### Maximum atomic spin moment and formation energy of crystals of space group Amm2

The table below lists the maximum atomic spin moment and formation energy of 6 crystals of space group Amm2. I calculated all values with r2SCAN in the unnamed code.

\begin{tabular}{lrr}
\hline
crystal & max. spin moment of an atom (μB) & formation energy (eV/atom) \\
\hline
GdY3Cu2O8 & 6.91 & -2.9420 \\
LiHf2FeO6 & 3.70 & -2.6723 \\
Th2FeReB8 & 2.39 & -0.5487 \\
Co5RhMo2 & 1.05 & 0.0569 \\
Zn7CuO8 & 0.64 & -1.4679 \\
Ti2Al5Ag & 0.35 & -0.3120 \\
\hline
\end{tabular}

Crystals with a larger maximum atomic spin moment mostly have a lower formation energy. Among the exceptions I count Th2FeReB8 and Zn7CuO8. Here the crystal with the larger maximum atomic spin moment, Th2FeReB8 (2.39 μB against 0.64 μB), has the higher formation energy (−0.5487 eV/atom against −1.4679 eV/atom).